The density of states near the Fermi level and maximum atomic spin moment in the following table were computed in the unnamed plane-wave code with r2SCAN, for 13 crystals that contain cobalt. These values were computed on structures that had already been relaxed with PBEsol.

```
crystal,structure,DOS within 0.2 eV of the Fermi level (states/eV per atom),max. spin moment of an atom (μB)
MnCo2Si,Heusler,0.273,3.06
FeCoTe2,Imm2,0.589,2.28
CoNiPd2,Pmm2,0.784,2.19
AlCo2,P-3m1,0.550,2.18
Co2AgAu,P-6m2,0.626,2.05
Co2Ni2Pt,R3m,0.881,2.00
Co3Ru4,R-3m,1.161,1.93
InCo2Cu,Cm,0.636,1.82
Co2Pd2SiGe,P-6m2,0.367,1.58
Li2Co3Ni3C2,P-4m2,0.673,1.49
Co5Si3Ge2,C2/m,0.335,0.93
SrCoTeO,Cmcm,0.398,0.63
BaCo2As2,I4/mmm,0.623,0.57
```

- The lowest density of states near the Fermi level belongs to MnCo2Si, at 0.273 states/eV per atom. The highest belongs to Co3Ru4, at 1.161 states/eV per atom.
- Comparing the density of states near the Fermi level with the maximum atomic spin moment, there is no clear relation between them for this set of crystals.
- For the 3 crystals that contain silicon, the average density of states near the Fermi level is 0.325 states/eV per atom. For all the others it is 0.692 states/eV per atom.
- Co2AgAu and BaCo2As2 have nearly the same density of states near the Fermi level (0.626 states/eV per atom and 0.623 states/eV per atom), but clearly different maximum atomic spin moments: 2.05 μB against 0.57 μB.